The table below lists the density and density of states near the Fermi level of 17 crystals of three elements, all calculated with r2SCAN in VASP.

```
crystal            density (g/cm³)  DOS within 0.2 eV of the Fermi level (states/eV per atom)
NiHS2 (Cmcm)                   3.7                                                      0.233
NaCuO2 (P4/mmm)                4.4                                                      0.672
MoSi2C3 (P3m1)                 4.7                                                      0.218
Ti2Cr2C3 (C2/m)                5.4                                                      0.656
GaIn3Se4 (Cmmm)                6.2                                                      0.359
HgNO3 (R3m)                    6.3                                                      0.246
Al4Co3Rh (Im-3m)               6.8                                                      0.335
Cr2GeC (P6_3/mmc)              7.1                                                      0.908
Ru4SiC3 (R3)                   8.2                                                      0.489
Fe3Co2Pd (P-3m1)               8.8                                                      0.982
Co2NiCu3 (P-3m1)               9.0                                                      0.631
LiRh2As (Heusler)              9.4                                                      0.512
ZrReSi (P-62m)                10.6                                                      0.243
Nb4W2C3 (C2/m)                10.6                                                      0.406
Pd4GeSn (P-6m2)               10.7                                                      0.443
ZrWN (Cm)                     11.6                                                      0.318
InAu4Ge (R3)                  14.0                                                      0.340
```

For the crystals at hand, the density of states near the Fermi level does not follow the density in any recognisable way. The 3 crystals that contain germanium have a mean density of 10.6 g/cm³, the others one of 7.5 g/cm³. The highest density in the table belongs to InAu4Ge (14.0 g/cm³), the lowest to NiHS2 (3.7 g/cm³).